Calculated formation energies of crystals of space group Pmm2

I ran rev-vdW-DF2 calculations in Quantum ESPRESSO 7.5 for 7 crystals of space group Pmm2, and the table gives the resulting formation energies. The mean atomic mass follows from the formula alone and was not calculated.

```
crystal,formation energy (eV/atom),mean atomic mass (u)
TaW2MoTe8,-0.1359,139
WMo3Te6Se2,-0.3006,116
Mo2Te3Se,-0.3494,109
TaW2MoSe8,-0.6438,106
Nb2WMoSe8,-0.7353,91
TaW2MoS8,-1.0358,75
TiSiSe2,-0.4639,58
```

As a rule, though not without exceptions, a higher mean atomic mass goes together with a higher formation energy in this table. This does not hold for Nb2WMoSe8 and TiSiSe2. Although the mean atomic mass of Nb2WMoSe8 is higher (91 u compared with 58 u), its formation energy is lower (-0.7353 eV/atom compared with -0.4639 eV/atom).